# Lattice parameter a, product of resistivity and mean free path and density across crystals with the rock-salt structure

This screening covered 7 crystals with the rock-salt structure. Their lattice parameter a, product of resistivity and mean free path and density were computed with RPBE in VASP 6.6.1 and are collected in the table.

```
crystal  a (Å)  resistivity × mean free path (×10⁻¹⁶ Ω m²)  density (g/cm³)
ZrC       4.73                                      32.352            6.465
TiC       4.36                                      23.672            4.797
NbC       4.50                                       7.259            7.641
HfN       4.56                                       6.694           13.482
ZrN       4.62                                       6.772            7.090
HfC       4.67                                      27.268           12.406
TiN       4.28                                       6.147            5.255
```

The largest product of resistivity and mean free path in the table, 32.352 ×10⁻¹⁶ Ω m², is found for ZrC. At the other end, TiN has the smallest product of resistivity and mean free path, 6.147 ×10⁻¹⁶ Ω m². Sorting the table by lattice parameter a shows the product of resistivity and mean free path mostly increasing along with it. Compare HfN and TiC. The lattice parameter a of HfN (4.56 Å) is larger than that of TiC (4.36 Å), but the product of resistivity and mean free path of HfN (6.694 ×10⁻¹⁶ Ω m²) is smaller than that of TiC (23.672 ×10⁻¹⁶ Ω m²). Mean product of resistivity and mean free path: 22.638 ×10⁻¹⁶ Ω m² for the 4 crystals that contain carbon, 6.538 ×10⁻¹⁶ Ω m² for all others.